# Calculated Fermi velocity and volume per atom of crystals of two elements

This table holds calculated Fermi velocity and volume per atom for 8 crystals of two elements. The method is rVV10, the program Quantum ESPRESSO.

\begin{tabular}{lrr}
\hline
crystal & mean Fermi velocity (×10⁵ m/s) & volume per atom (Å³) \\
\hline
HfN (rock salt) & 10.402 & 11.9 \\
TaC (P6\_3/mmc) & 6.127 & 13.4 \\
AlRh (CsCl type) & 4.756 & 13.8 \\
Mg2Ni (antifluorite) & 7.575 & 19.3 \\
Mg2Pd (antifluorite) & 10.130 & 21.0 \\
CsO2 (I4/mmm) & 0.970 & 22.6 \\
PbSe (CsCl type) & 4.402 & 27.6 \\
LaMg (CsCl type) & 3.516 & 31.0 \\
\hline
\end{tabular}

The largest volume per atom in the table belongs to LaMg, 31.0 Å³, the smallest to HfN, 11.9 Å³. Crystals with a higher Fermi velocity mostly have a smaller volume per atom. Against this tendency, Mg2Pd has a higher Fermi velocity than TaC (10.130 ×10⁵ m/s against 6.127 ×10⁵ m/s) and yet a larger volume per atom (21.0 Å³ against 13.4 Å³). The mean volume per atom is 23.8 Å³ among the 3 crystals that contain magnesium and 17.9 Å³ among the rest.